## Crystals of space group Pm that contain platinum, bulk modulus and lattice parameter a

For 8 crystals of space group Pm that contain platinum, the table gives the bulk modulus and lattice parameter a as calculated with SevenNet-l3i5 in SevenNet.

| crystal | bulk modulus (GPa) | a (Å) |
|---|---|---|
| PtRu3SiGe3 | 175 | 5.869 |
| PtIrSiGe | 163 | 5.601 |
| PdPtIr2Si4 | 166 | 5.549 |
| Ni3PtSi3Ge | 156 | 5.252 |
| Al3Ga3Ni2Pt2 | 132 | 5.122 |
| Fe2Ni8PdPt | 206 | 5.098 |
| Ti4PtSi3 | 151 | 5.089 |
| Ti2Ni3PtSi2 | 174 | 4.831 |

In the table, PtRu3SiGe3 has the largest lattice parameter a, at 5.869 Å, and Ti2Ni3PtSi2 has the smallest lattice parameter a, at 4.831 Å. In this table, the bulk modulus and the lattice parameter a show no clear relation. For the 4 crystals that contain nickel, the lattice parameter a averages 5.076 Å, compared with 5.527 Å for all others.